Calculation setup: PBE, code VASP 6.6.1. The table gives volumes per atom for 14 crystals of space group P-3m1 that contain sulfur. Note on the mass column: it is determined by the formula and involves no calculation.

| crystal | volume per atom (Å³) | mean atomic mass (u) |
|---|---|---|
| NaLi3S2 | 16.11 | 18.0 |
| GaSi3S2 | 17.65 | 36.3 |
| Sc5S | 23.10 | 42.8 |
| Mg2CdS3 | 18.83 | 42.9 |
| VMoS4 | 18.91 | 45.9 |
| Ga4SnS3 | 22.23 | 61.7 |
| Ti2Te2S | 23.07 | 76.6 |
| PdPt3S8 | 23.75 | 79.0 |
| Si2Te4S | 26.47 | 85.5 |
| Cu4Bi2S | 19.17 | 100.6 |
| Hf2SnS2 | 21.87 | 108.0 |
| Au3SbS3 | 19.69 | 115.5 |
| Sn2Bi2S | 29.21 | 137.5 |
| Ho4S | 28.12 | 138.4 |

Sorting by mean atomic mass roughly sorts by volume per atom as well, with a higher mean atomic mass usually meaning a larger volume per atom. Cu4Bi2S goes against this: its mean atomic mass is higher than that of Sc5S (100.6 u against 42.8 u), yet its volume per atom is smaller (19.17 Å³ against 23.10 Å³). Volume per atom ranges from 16.11 Å³ for NaLi3S2 to 29.21 Å³ for Sn2Bi2S.

PBE usually gives volumes slightly larger than measured, and so densities slightly too low.